## The maximum atomic spin moment and band gap of crystals that contain selenium

Listed below are 10 crystals that contain selenium together with their maximum atomic spin moment and band gap, as calculated in GPAW 26.7.0 at the revPBE level. We take the structures as relaxed with PBE, a separate method from the one behind the tabulated values. The mean atomic mass in the table is not a calculated result. It follows directly from the chemical formula.

| crystal | structure | mean atomic mass (u) | max. spin moment of an atom (μB) | band gap (eV) |
|---|---|---|---|---|
| Hf2TiSe6 | Immm | 97.6 | 0.5 | 0.00 |
| Cr2CdSe4 | spinel | 76.0 | 2.8 | 0.47 |
| CrAgSeS | R3m | 67.7 | 2.8 | 0.17 |
| Y2MnSe4 | spinel | 78.4 | 4.2 | 0.64 |
| MgMnSe2 | Cm | 59.3 | 4.3 | 1.03 |
| NaCrSeS | R3m | 46.5 | 2.8 | 0.99 |
| Fe2SeS | P2_1/m | 55.7 | 2.6 | 0.00 |
| HfTiV2Se8 | Cmm2 | 80.0 | 1.3 | 0.00 |
| NaCrSe2 | R-3m | 58.2 | 2.8 | 0.83 |
| TaVSe5 | I4mm | 89.5 | 0.9 | 0.00 |

There is a tendency, rather than a strict rule, for a larger maximum atomic spin moment to accompany a larger band gap. The trend does not hold for Y2MnSe4 and NaCrSeS. Although the maximum atomic spin moment of Y2MnSe4 is larger (4.2 μB against 2.8 μB), its band gap of 0.64 eV is smaller than the 0.99 eV of NaCrSeS.